## Films that contain cobalt: work function and density of states near the Fermi level

This page collects calculated values of work function and density of states near the Fermi level for 9 films that contain cobalt. All calculations were carried out in VASP with optB88-vdW. The geometries were taken from an earlier relaxation performed with PBEsol.

\begin{tabular}{lrrrr}
\hline
crystal & crystal structure & film & work function (eV) & DOS within 0.2 eV of the Fermi level (states/eV per atom) \\
\hline
Co3Si(0001) & P6\_3/mmc & 3.9 Å & 5.114 & 2.243 \\
Fe3Co5Ru2(010) & – & 10 Å, Ru at the surface & 5.322 & 1.328 \\
V4Co5Si6(110) & – & 9 Å, V at the surface & 4.864 & 0.762 \\
GaCoAgAu(110) & P4mm & 8.2 Å & 4.906 & 0.749 \\
Co2Cu5(0001) & – & 14 Å, Co at the surface & 5.475 & 0.742 \\
HfCo(110) & – & 9 Å, Hf at the surface & 4.165 & 0.701 \\
CoSi2(111) & fluorite & 15.3 Å & 5.283 & 0.458 \\
CoP(001) & – & 11 Å, P at the surface & 5.268 & 0.416 \\
CoRuSi2(110) & P4/mmm & 6.1 Å & 5.072 & 0.407 \\
\hline
\end{tabular}

In this set of crystals, the work function shows no clear dependence on the density of states near the Fermi level. Of all entries, Co2Cu5(0001) shows the largest work function (5.475 eV). At the other end stands HfCo(110), with 4.165 eV.